Table of calculated volume per atom and density: crystals that contain germanium

Calculations with LDA in SIESTA 5.4.2 were carried out for 10 crystals that contain germanium. The resulting volume per atom and density are summarized in the table.

```
crystal,volume per atom (Å³),density (g/cm³)
Si3Ge2C (I-4m2),16.861,3.96
Si4Ge5Pb (R3m),22.969,4.94
Ge2SeS (Amm2),20.426,5.21
Sc2GeTe4 (I-4m2),27.615,5.78
Si3Ge2PbC2 (R3m),16.121,5.93
SiGeSn2O8 (I-4),9.968,6.47
Ge2PbC (P3m1),18.865,8.02
CoPdGe2 (Pmn2_1),14.046,9.18
NiPtSiGe (Pmc2_1),13.827,10.64
TiMnIrGe (F-43m),12.893,11.84
```

The largest volume per atom in the table is found for Sc2GeTe4 (27.615 Å³), and the smallest volume per atom for SiGeSn2O8 (9.968 Å³). Crystals with a larger volume per atom tend to have a lower density. Counter to the trend, Sc2GeTe4 shows a density of 5.78 g/cm³, which is higher than the 3.96 g/cm³ found for Si3Ge2C, even though Sc2GeTe4 has the larger volume per atom (27.615 Å³ against 16.861 Å³). Although Sc2GeTe4 has the larger volume per atom, it is denser than Si3Ge2C. This is explained by the heavier atoms of Sc2GeTe4, whose mean atomic mass is 96.13 u against 40.25 u for Si3Ge2C. The tendency is also broken by Ge2PbC and Si3Ge2PbC2. The volume per atom of Ge2PbC (18.865 Å³) is larger than that of Si3Ge2PbC2 (16.121 Å³), but the density of Ge2PbC (8.02 g/cm³) is higher than the 5.93 g/cm³ reported for Si3Ge2PbC2. The higher density of Ge2PbC compared with Si3Ge2PbC2 is due to its heavier atoms, with a mean atomic mass of 91.12 u against 57.59 u. This outweighs the larger volume per atom of Ge2PbC.